For 19 crystals that contain magnesium, the Debye temperature and elastic constant C11 below were calculated with PET-MAD-S 1.6+D3(BJ) using UPET 0.3.1.

```json
[
  {"crystal": "MgHgTeSe", "structure": "R3m", "elastic Debye temperature (K)": 167.3, "C11 (GPa)": 67},
  {"crystal": "MgSn2Br6", "structure": "P-31m", "elastic Debye temperature (K)": 176.1, "C11 (GPa)": 45},
  {"crystal": "MgCdHgS3", "structure": "P3m1", "elastic Debye temperature (K)": 202.3, "C11 (GPa)": 80},
  {"crystal": "MgHgS2", "structure": "P-4m2", "elastic Debye temperature (K)": 207.9, "C11 (GPa)": 88},
  {"crystal": "MgScSe2I", "structure": "I-4m2", "elastic Debye temperature (K)": 211.4, "C11 (GPa)": 58},
  {"crystal": "Mg5Te4S", "structure": "I-4m2", "elastic Debye temperature (K)": 211.4, "C11 (GPa)": 63},
  {"crystal": "Mg2Cd4TeS5", "structure": "P3m1", "elastic Debye temperature (K)": 224.2, "C11 (GPa)": 84},
  {"crystal": "MgZnHgS3", "structure": "P3m1", "elastic Debye temperature (K)": 243.1, "C11 (GPa)": 90},
  {"crystal": "Mg3SbP", "structure": "P3m1", "elastic Debye temperature (K)": 253.2, "C11 (GPa)": 89},
  {"crystal": "MgBeHgS3", "structure": "P3m1", "elastic Debye temperature (K)": 266.0, "C11 (GPa)": 87},
  {"crystal": "Mg3Se2S", "structure": "P3m1", "elastic Debye temperature (K)": 284.8, "C11 (GPa)": 82},
  {"crystal": "MgTe", "structure": "rock salt", "elastic Debye temperature (K)": 287.8, "C11 (GPa)": 96},
  {"crystal": "Mg2Ge", "structure": "antifluorite", "elastic Debye temperature (K)": 460.5, "C11 (GPa)": 124},
  {"crystal": "MgSnO3", "structure": "R-3", "elastic Debye temperature (K)": 586.5, "C11 (GPa)": 313},
  {"crystal": "Mg2Si", "structure": "antifluorite", "elastic Debye temperature (K)": 598.4, "C11 (GPa)": 133},
  {"crystal": "MgGeN2", "structure": "P3m1", "elastic Debye temperature (K)": 636.3, "C11 (GPa)": 266},
  {"crystal": "MgGeO3", "structure": "R-3", "elastic Debye temperature (K)": 724.2, "C11 (GPa)": 381},
  {"crystal": "MgGeN2", "structure": "R-3m", "elastic Debye temperature (K)": 845.7, "C11 (GPa)": 489},
  {"crystal": "MgSiO3", "structure": "R-3", "elastic Debye temperature (K)": 961.0, "C11 (GPa)": 460}
]
```

Crystals with a higher Debye temperature mostly have a higher elastic constant C11. The tendency fails for Mg3Se2S compared with MgHgS2: Debye temperature 284.8 K against 207.9 K, yet elastic constant C11 82 GPa against 88 GPa, so its elastic constant C11 is lower despite its higher Debye temperature. Of these crystals, MgSiO3 has the highest Debye temperature, at 961.0 K, and MgHgTeSe the lowest Debye temperature, at 167.3 K.